## Table of computed change in volume per atom and distance to the site's neighbours for point defects in crystals that contain arsenic

The table below lists the change in volume per atom and distance to the site's neighbours of 12 point defects in crystals that contain arsenic. All values were calculated with PBE in VASP 6.6.1.

| crystal | crystal structure | defect | change in volume (%) | mean distance to neighbours (Å) |
|---|---|---|---|---|
| Ga2AsP | R3m | 25% Te | 4.89 | 2.707 |
| AlGaSbAs | Pmm2 | Zn-doped, cell of 32 atoms | −0.33 | 2.569 |
| AlIn2Sb2As | Imm2 | 25% Se, −4.5% biaxial strain in the (001) plane | 0.58 | 2.766 |
| Ga5As2PN2 | Cm | 10% Si | −0.25 | 1.779 |
| AlIn5Sb4As2 | P3m1 | Si-doped, cell of 48 atoms | −1.18 | 2.608 |
| GaIn5As6 | Pm | 8.33% Se | 1.36 | 2.771 |
| Ga2AsN | P3m1 | O-doped, cell of 32 atoms | −5.26 | 2.076 |
| Ga4In2As5P | Pm | Ti-doped, cell of 24 atoms | −1.26 | 2.492 |
| Ta2Nb2AsP3 | C2 | 8.33% Si | 0.37 | 2.607 |
| AlGa3As3P | Cm | Si-doped, cell of 32 atoms | 0.46 | 2.386 |
| Ga2In3AsP4 | R3m | Te-doped, cell of 30 atoms | 3.34 | 2.828 |
| Al5InAs6 | P-3m1 | 20% Pb | 8.28 | 3.180 |

The change in volume per atom ranges from −5.26 % for O-doped Ga2AsN to 8.28 % for Al5InAs6 with 20% Pb. A larger change in volume per atom is, for the most part, accompanied by a larger distance to the site's neighbours. Si-doped AlGa3As3P and Si-doped AlIn5Sb4As2 do not follow the tendency. The change in volume per atom is 0.46 % for Si-doped AlGa3As3P and −1.18 % for Si-doped AlIn5Sb4As2, so larger for Si-doped AlGa3As3P, while the distance to the site's neighbours of Si-doped AlGa3As3P (2.386 Å) is smaller than that of Si-doped AlIn5Sb4As2 (2.608 Å).